**Computed values of work function and density of states near the Fermi level for films with (001) faces**

This table gives calculated values of the work function and density of states near the Fermi level for 7 films with (001) faces, with every calculation done in GPAW at the PBE level. The crystal structures used here had already been relaxed with PBEsol before these calculations were carried out.

| crystal | crystal structure | film | work function (eV) | DOS within 0.2 eV of the Fermi level (states/eV per atom) |
|---|---|---|---|---|
| YP(001) | rock salt | 16.8 Å | 4.133 | 0.09 |
| Co(001) | fcc | 6.9 Å | 3.822 | 1.22 |
| Ta(001) | – | 13 Å, Ta at the surface | 3.838 | 0.96 |
| MoAs(001) | Pnma | 6.4 Å | 4.623 | 0.98 |
| AuO2(001) | I4_1/amd | 7.1 Å | 5.691 | 1.13 |
| IrO2(001) | Pa-3 | 12.2 Å | 5.505 | 0.76 |
| RuO2(001) | rutile | 4.6 Å | 4.395 | 0.65 |

At 1.22 states/eV per atom, the density of states near the Fermi level of Co(001) is the highest in the table, whereas YP(001) has the lowest density of states near the Fermi level, with 0.09 states/eV per atom. In this table, the density of states near the Fermi level and the work function do not seem to be related in any clear way.